Computed maximum shift of a host atom and outward shift of the neighbours for point defects in crystals that contain tungsten

The following table summarizes the maximum shift of a host atom and outward shift of the neighbours calculated for 17 point defects in crystals that contain tungsten, where every calculation used PET-OMat-S+D3(BJ) in UPET.

```
crystal     crystal structure                                                                              defect  max. shift of a host atom (Å)  mean outward shift of neighbours (Å)
WMoSe2S2                 P3m1                                           S vacancy (site 1 of 4), cell of 35 atoms                          0.149                                   0.0
W2Mo2SeS7                  Pm                                    Se-on-S antisite (site 6 of 7), cell of 24 atoms                          0.028                                   0.0
W3MoS8                  P-6m2                                           S vacancy (site 1 of 4), cell of 47 atoms                          0.043                                   0.0
W2Se3S                   C2/m                                                         S vacancy, cell of 23 atoms                          0.078                                   0.0
W2TeS3                   P3m1                                           S vacancy (site 2 of 3), cell of 23 atoms                          0.119                                  -0.1
W4Se7S                   P3m1                                           W vacancy (site 3 of 4), cell of 35 atoms                          0.173                                   0.0
W3MoTe2Se6               P3m1                                   Te-on-Se antisite (site 3 of 6), cell of 36 atoms                          0.099                                   0.1
W3MoSeS7                 P3m1                                           S vacancy (site 7 of 7), cell of 47 atoms                          0.072                                   0.0
WTeS                        –                                                  S vacancy, sheet, cell of 35 atoms                          0.093                                   0.0
WMoSe4                  P-3m1                                                  W-on-Mo antisite, cell of 36 atoms                          0.005                                   0.0
W2MoTeS5                   Cm                                           S vacancy (site 1 of 5), cell of 26 atoms                          0.079                                   0.0
MgCdW2O8                   P2                                    Mg-on-W antisite (4-fold site), cell of 24 atoms                          0.135                                   0.1
WSeS                    P-3m1                                                  Se-on-S antisite, cell of 24 atoms                          0.023                                   0.0
WMoTeSe3                 P3m1                                          Se vacancy (site 2 of 6), cell of 35 atoms                          0.103                                   0.0
WMo3Se8                 P-6m2                                          Se vacancy (site 4 of 4), cell of 47 atoms                          0.047                                   0.0
WMoS4                   P-6m2  S vacancy (next to 3 Mo), −3% biaxial strain in the (0001) plane, cell of 23 atoms                          0.042                                   0.0
W2Mo2TeS7                P3m1                                    Mo-on-W antisite (next to 6 S), cell of 36 atoms                          0.005                                   0.0
```

In this set of crystals, knowing the outward shift of the neighbours gives little indication of the maximum shift of a host atom.